# Calculated electron affinity, minimum direct gap and ionisation energy for films that contain gallium

SIESTA was used to calculate electron affinity, minimum direct gap and ionisation energy at the PBE+D3 level for 10 films that contain gallium, and the table reports the values obtained. Atomic positions and cell parameters were taken from a preceding PBEsol relaxation.

```json
[
  {"crystal": "AlGa2AsP2(11-20)", "crystal structure": "P3m1", "film": "5.9 Å", "electron affinity (eV)": 4.94, "minimum direct gap (eV)": 0.534, "ionisation energy (eV)": 5.28},
  {"crystal": "Ga4InN5(10-10)", "crystal structure": "–", "film": "14 Å, In at the surface", "electron affinity (eV)": 3.94, "minimum direct gap (eV)": 0.635, "ionisation energy (eV)": 4.58},
  {"crystal": "GaIn3P4(11-20)", "crystal structure": "R3m", "film": "6.1 Å", "electron affinity (eV)": 4.53, "minimum direct gap (eV)": 0.807, "ionisation energy (eV)": 5.11},
  {"crystal": "GaIn2As2P(010)", "crystal structure": "Imm2", "film": "4.2 Å", "electron affinity (eV)": 3.74, "minimum direct gap (eV)": 1.112, "ionisation energy (eV)": 4.85},
  {"crystal": "Al2GaInSb4(010)", "crystal structure": "Cm", "film": "4.4 Å", "electron affinity (eV)": 3.49, "minimum direct gap (eV)": 1.457, "ionisation energy (eV)": 4.79},
  {"crystal": "GaP(10-10)", "crystal structure": "wurtzite", "film": "10.0 Å", "electron affinity (eV)": 3.63, "minimum direct gap (eV)": 1.543, "ionisation energy (eV)": 5.07},
  {"crystal": "GaAlAs2(11-20)", "crystal structure": "P3m1", "film": "8.0 Å", "electron affinity (eV)": 3.77, "minimum direct gap (eV)": 1.743, "ionisation energy (eV)": 5.28},
  {"crystal": "Ga4BN5(10-10)", "crystal structure": "–", "film": "14 Å, B at the surface", "electron affinity (eV)": 3.92, "minimum direct gap (eV)": 1.972, "ionisation energy (eV)": 5.89},
  {"crystal": "AlGaO3(11-20)", "crystal structure": "R3c", "film": "4.9 Å", "electron affinity (eV)": 4.71, "minimum direct gap (eV)": 2.046, "ionisation energy (eV)": 6.76},
  {"crystal": "GaAlN2(100)", "crystal structure": "Pmn2_1", "film": "9.4 Å", "electron affinity (eV)": 3.25, "minimum direct gap (eV)": 2.534, "ionisation energy (eV)": 5.78}
]
```

The highest ionisation energy in the table belongs to AlGaO3(11-20) (6.76 eV), the lowest to Ga4InN5(10-10) (4.58 eV). On the whole, minimum direct gap follows ionisation energy. Entries with a higher ionisation energy mostly show a larger minimum direct gap. Compare AlGa2AsP2(11-20) (ionisation energy 5.28 eV, minimum direct gap 0.534 eV) with Al2GaInSb4(010) (ionisation energy 4.79 eV, minimum direct gap 1.457 eV). Here the crystal with the higher ionisation energy has the smaller minimum direct gap. For the subset of 4 crystals that contain indium, the average ionisation energy is 4.83 eV. The complementary subset averages 5.68 eV.